## Crystals of space group Pm and their calculated mean nearest-neighbour distance and density

The following table holds calculated values. It gives the mean nearest-neighbour distance and density for 14 crystals of space group Pm. The calculations used PBE+D3(BJ) in VASP. The mean atomic mass is not a result of the calculations. It follows from the formula of each crystal.

| crystal | mean nearest-neighbour distance (Å) | density (g/cm³) | mean atomic mass (u) |
|---|---|---|---|
| Mg2BrCl3 | 2.5299 | 2.80 | 39.14 |
| Al8Te3Se3S2 | 2.4472 | 3.59 | 56.23 |
| NbVS4 | 2.3817 | 4.31 | 45.35 |
| NbGaSe2S2 | 2.4262 | 4.93 | 64.12 |
| GeSnSe3S | 2.5866 | 5.51 | 76.72 |
| AlInSbN | 2.1992 | 5.82 | 69.39 |
| Hf2I3Br3 | 2.7488 | 6.09 | 122.17 |
| TaNbSeS3 | 2.4812 | 6.37 | 74.83 |
| Bi2Sb2TeSe3S2 | 2.8169 | 6.64 | 109.01 |
| NbWSeS3 | 2.4380 | 6.70 | 75.32 |
| TaWMo2Se3S5 | 2.4430 | 7.09 | 79.49 |
| ReMoTe2S2 | 2.4912 | 8.02 | 100.25 |
| WMo3Te5Se3 | 2.6514 | 8.22 | 112.22 |
| W2Te3Se | 2.6741 | 9.69 | 138.24 |

In most cases, the crystal with the larger mean nearest-neighbour distance also has the higher mean atomic mass. Mg2BrCl3 and NbWSeS3 form an exception. Mg2BrCl3 has the larger mean nearest-neighbour distance of the two, with 2.5299 Å against 2.4380 Å. Its mean atomic mass, however, is lower, with 39.14 u against 75.32 u.